### Calculated mean nearest-neighbour distance and surface energy across films that contain arsenic

Here we have 10 films that contain arsenic. Their mean nearest-neighbour distance and surface energy were computed with SevenNet-0, using SevenNet.

```
crystal,crystal structure,film,mean nearest-neighbour distance (Å),surface energy (J/m²)
Al3Ga3Sb2As4(010),Cm,12.5 Å,2.49,0.592
AlInAs2(11-20),R3m,4.2 Å,2.49,0.373
AlGa2SbAs2(010),Imm2,8.3 Å,2.48,0.465
LuNi4As2(001),P4_2/mnm,3.7 Å,2.43,1.641
CaFe2As2(100),I4/mmm,7.9 Å,2.43,1.146
CoRhAs(010),Pnma,3.8 Å,2.42,1.522
In3AsPN(100),Imm2,6.0 Å,2.38,0.483
Al2AsP(010),Cm,6.0 Å,2.36,0.711
AlGaAsN(11-20),P3m1,5.4 Å,1.99,0.276
BiAsO4(001),I4_1/a,5.8 Å,1.84,0.427
```

There is no obvious pattern linking the mean nearest-neighbour distance to the surface energy in these results.